Below are 7 crystals that contain vanadium. Their maximum atomic spin moment and density of states near the Fermi level were calculated with PBEsol. The program was the unnamed code.

| crystal | max. spin moment of an atom (μB) | DOS within 0.2 eV of the Fermi level (states/eV per atom) |
|---|---|---|
| VZn2Ge (P4/mmm) | 0.529 | 0.8 |
| VSe2 (rutile) | 0.239 | 0.9 |
| VNiO3 (R-3) | 1.184 | 0.4 |
| V2Zn5Pt (C222) | 1.209 | 0.8 |
| HfVO4 (Cmmm) | 0.811 | 0.6 |
| VTe2 (CdI2 type) | 0.539 | 0.7 |
| V3Cu (Pm-3n) | 0.183 | 1.6 |

No crystal in the table has a maximum atomic spin moment above that of V2Zn5Pt, which is 1.209 μB. No crystal has one below that of V3Cu, which is 0.183 μB. Compare the density of states near the Fermi level with the maximum atomic spin moment. Where the density of states near the Fermi level is higher, the maximum atomic spin moment tends to be smaller. Compare V2Zn5Pt with HfVO4. V2Zn5Pt has a density of states near the Fermi level of 0.8 states/eV per atom, HfVO4 one of 0.6 states/eV per atom. Still, V2Zn5Pt has a larger maximum atomic spin moment, with 1.209 μB against 0.811 μB.